### Films that contain nitrogen: ionisation energy and electron affinity

LDA calculations in SIESTA 5.4.2 gave the ionisation energy and electron affinity listed here for 13 films that contain nitrogen. The geometries used here were relaxed with PBE beforehand.

| crystal | crystal structure | film | ionisation energy (eV) | electron affinity (eV) |
|---|---|---|---|---|
| Si2N2O(010) | Cmc2_1 | 8.3 Å | 6.83 | 3.993 |
| Ge2SiN4(010) | P2_1/m | 6.1 Å | 6.29 | 5.026 |
| Ge3N4(0001) | P6_3/m | 4.7 Å | 6.25 | 5.959 |
| ZnGeN2(11-20) | R3m | 9.7 Å | 5.63 | 5.335 |
| InAlN2(11-20) | P3m1 | 10.0 Å | 5.51 | 4.465 |
| AlGaAsN(11-20) | R3m | 5.3 Å | 4.94 | 4.439 |
| ScAlN2(11-20) | P3m1 | 6.7 Å | 4.52 | 2.158 |
| CaCN2(11-20) | R-3m | 5.6 Å | 4.20 | 1.466 |
| MgAl2N2(11-20) | R-3m | 9.1 Å | 4.13 | 3.304 |
| Sc4AlN5(110) | I4/mmm | 8.9 Å | 3.68 | 3.352 |
| HfMoN2(11-20) | P-6m2 | 4.4 Å | 3.47 | 3.409 |
| YScN2(110) | P4/mmm | 9.5 Å | 3.23 | 3.200 |
| Y2Sc3N5(100) | C2/m | 9.5 Å | 2.92 | 2.832 |

The largest electron affinity belongs to Ge3N4(0001) at 5.959 eV, the smallest electron affinity to CaCN2(11-20) at 1.466 eV. Electron affinity and ionisation energy mostly rise together: a larger electron affinity usually means a higher ionisation energy.

One exception is HfMoN2(11-20) compared with ScAlN2(11-20): a larger electron affinity (3.409 eV against 2.158 eV), but a lower ionisation energy (3.47 eV against 4.52 eV). A further exception: with 5.335 eV against 3.993 eV, ZnGeN2(11-20) has a larger electron affinity than Si2N2O(010), yet a lower ionisation energy (5.63 eV against 6.83 eV). The electron affinity averages 5.440 eV among the 3 crystals that contain germanium and 3.262 eV among the rest.